# Data on crystals that contain aluminium: effective electron mass, band gap and effective hole mass

Listed here are 6 crystals that contain aluminium together with their effective electron mass, band gap and effective hole mass, which were computed with r2SCAN using VASP. Each structure entered these calculations after a prior relaxation with PBEsol. Unlike the other columns, the mean atomic mass is derived from the formula rather than calculated.

| crystal | structure | mean atomic mass (u) | electron mass (mₑ) | band gap (eV) | hole mass (mₑ) |
|---|---|---|---|---|---|
| La2YAlO6 | Amm2 | 49 | 0.742 | 3.327 | 1.1 |
| AlInS3 | P6_3/mmc | 48 | 0.188 | 1.814 | 0.9 |
| Sc2Al2GaN5 | R-3m | 28 | 0.429 | 1.049 | 0.6 |
| AlIn2As3 | C222 | 80 | 0.062 | 0.891 | 0.1 |
| Sc3AlN4 | C2/m | 27 | 0.289 | 0.633 | 0.4 |
| Al2Ga4SbAs5 | Cm | 69 | 0.065 | 0.598 | 0.2 |

The band gap and the effective hole mass tend to rise together: where the band gap is larger, the effective hole mass is mostly larger too. This is not without exceptions. AlIn2As3, whose band gap of 0.891 eV is larger than that of Sc3AlN4 (0.633 eV), has an effective hole mass of 0.1 mₑ, which is smaller than the 0.4 mₑ of Sc3AlN4. The band gap ranges from 0.598 eV for Al2Ga4SbAs5 up to 3.327 eV for La2YAlO6. Calculations of this kind do not show whether all of these crystals can actually be made, and some of them exist only on paper.